# On the formation energy and density of states near the Fermi level of crystals of space group R-3m

The table lists formation energy and density of states near the Fermi level for 13 crystals of space group R-3m, calculated with PBEsol in GPAW 26.7.0. The mean atomic mass is not a calculated result but follows from the formula.

| crystal | mean atomic mass (u) | formation energy (eV/atom) | DOS within 0.2 eV of the Fermi level (states/eV per atom) |
|---|---|---|---|
| Na6TeC | 35 | 0.24 | 0.405 |
| Lu2BiP | 147 | −1.14 | 0.330 |
| CoCuS2 | 47 | −0.26 | 0.610 |
| Y2TeSe | 96 | −1.64 | 0.432 |
| GaInTe2 | 110 | −0.26 | 0.420 |
| Sc2TeSe | 74 | −1.45 | 0.557 |
| TiPtSi4 | 59 | −0.41 | 0.353 |
| Cu5Ge2 | 66 | 0.04 | 0.311 |
| In2TeS | 97 | −0.34 | 0.469 |
| NaAg4Sb2 | 100 | −0.08 | 0.285 |
| AlMoN2 | 38 | −0.88 | 0.290 |
| MnW | 119 | 0.38 | 1.261 |
| Na6ZnGa2 | 38 | 0.01 | 0.407 |

Here the mean atomic mass and the density of states near the Fermi level are not clearly related. The density of states near the Fermi level spans from 0.285 states/eV per atom for NaAg4Sb2 to 1.261 states/eV per atom for MnW.